Computed defect formation energy and maximum gap near the Fermi level, oxygen vacancies in crystals that contain oxygen

The defect formation energy and maximum gap near the Fermi level shown here were calculated for 8 oxygen vacancies in crystals that contain oxygen with SIESTA at the LDA level.

```
crystal   crystal structure                                     defect  defect formation energy (eV)  max. gap near the Fermi level (eV)
Li3ClO                Pm-3m                O vacancy, cell of 39 atoms                          7.72                                2.92
LiAlO2                 R-3m                O vacancy, cell of 27 atoms                          7.61                                4.24
Ba3Zr2O7             I4/mmm  O vacancy (site 1 of 3), cell of 23 atoms                          7.26                                2.40
TiO2                 P6_222                O vacancy, cell of 26 atoms                          6.50                                2.73
Be5CdO6                  Cm  O vacancy (site 5 of 6), cell of 35 atoms                          6.48                                2.75
MgZn2O3              Cmc2_1  O vacancy (site 2 of 3), cell of 23 atoms                          5.47                                1.70
Na4SnO3                  Cc  O vacancy (site 2 of 3), cell of 31 atoms                          4.74                                1.24
NaIO4                I4_1/a                O vacancy, cell of 23 atoms                         -0.60                                1.89
```

Maximum gap near the Fermi level and defect formation energy mostly change together, with larger maximum gaps near the Fermi level going along with higher defect formation energies. The trend does not always hold. The O vacancy in Be5CdO6 has a larger maximum gap near the Fermi level than the O vacancy in Ba3Zr2O7 (2.75 eV against 2.40 eV), yet its defect formation energy is lower: 6.48 eV compared with 7.26 eV.

Only neutral defects are considered, and the reference for exchanged atoms is the pure elements.